**Calculated elastic constant C33, elastic constant C11 and maximum zone-centre phonon frequency without LO shift of crystals that contain nitrogen**

For 10 crystals that contain nitrogen we have calculated the elastic constant C33, elastic constant C11 and maximum zone-centre phonon frequency without LO shift with MACE-MPA-0, using MACE 0.3.16, and the results are collected in the following table. The mean atomic mass needs no calculation of this kind, since the formula determines it.

```
crystal	structure	C33 (GPa)	C11 (GPa)	max. phonon at Γ, no LO shift (cm⁻¹)	mean atomic mass (u)
Zr5C2N3	R-3m	455	479	543	52.22
Hf2NbC2N	P3m1	505	505	592	81.32
YIn2BN4	I4/mmm	482	137	1028	48.17
ZnSiN2	P-6m2	342	246	622	30.37
TaNb3CN3	R3m	381	321	565	64.21
Cr6IrRuN2	P4/mmm	432	432	592	63.33
GaBAsN	P3m1	200	164	591	42.37
Hf3CN2	P-3m1	455	497	510	95.92
Hf3Sn3P5N3	P-6	129	86	569	77.75
Hf2Ta3N5	R-3m	383	419	486	96.99
```

The highest maximum zone-centre phonon frequency without LO shift in the table belongs to YIn2BN4 (1028 cm⁻¹), the lowest to Hf2Ta3N5 (486 cm⁻¹). The mean atomic mass tends to run against the maximum zone-centre phonon frequency without LO shift. Crystals whose maximum zone-centre phonon frequency without LO shift is higher mostly show a lower mean atomic mass, though not in every case. One departure from the rule is found in Hf2NbC2N, whose maximum zone-centre phonon frequency without LO shift of 592 cm⁻¹ is higher than the 543 cm⁻¹ of Zr5C2N3, while its mean atomic mass of 81.32 u is higher than the 52.22 u of Zr5C2N3. Hf2NbC2N and GaBAsN have nearly the same maximum zone-centre phonon frequency without LO shift, 592 cm⁻¹ and 591 cm⁻¹, but clearly different mean atomic mass: 81.32 u for Hf2NbC2N and 42.37 u for GaBAsN.

Whether all of these crystals can be made is not something a calculation of this kind can show, and some are known only on paper.